# Worked example: work function and density of states near the Fermi level of films that contain aluminium

In the table that follows, each of 7 films that contain aluminium is listed with its work function and density of states near the Fermi level, as calculated in SIESTA 5.4.2 with PW91. Before these calculations, the structures were relaxed with PBE, a different method.

| crystal | crystal structure | film | work function (eV) | DOS within 0.2 eV of the Fermi level (states/eV per atom) |
|---|---|---|---|---|
| BeAl2Ni3(010) | Cmmm | 12.0 Å | 4.506 | 0.5 |
| AlPt(110) | P2_13 | 10.4 Å | 4.461 | 0.4 |
| MnAlAu2(110) | Heusler | 4.5 Å | 4.316 | 0.5 |
| TiAl6W(010) | C2/m | 9.5 Å | 4.078 | 0.5 |
| Al4Co(10-11) | R-3m | 4.9 Å | 4.002 | 0.5 |
| Al3Co2Ag2(010) | Cm | 5.7 Å | 3.869 | 1.0 |
| La2AlGa3Ni2(100) | Cmmm | 10.6 Å | 3.528 | 1.0 |

- Of all the crystals in the table, BeAl2Ni3(010) has the largest work function, 4.506 eV, and La2AlGa3Ni2(100) the smallest, 3.528 eV.
- Broadly speaking, the crystals with a larger work function are those with a lower density of states near the Fermi level, though the link is a tendency rather than a rule.
- One exception is BeAl2Ni3(010) compared with AlPt(110). Its work function of 4.506 eV exceeds the 4.461 eV of AlPt(110), while its density of states near the Fermi level of 0.5 states/eV per atom is higher than the 0.4 states/eV per atom of AlPt(110).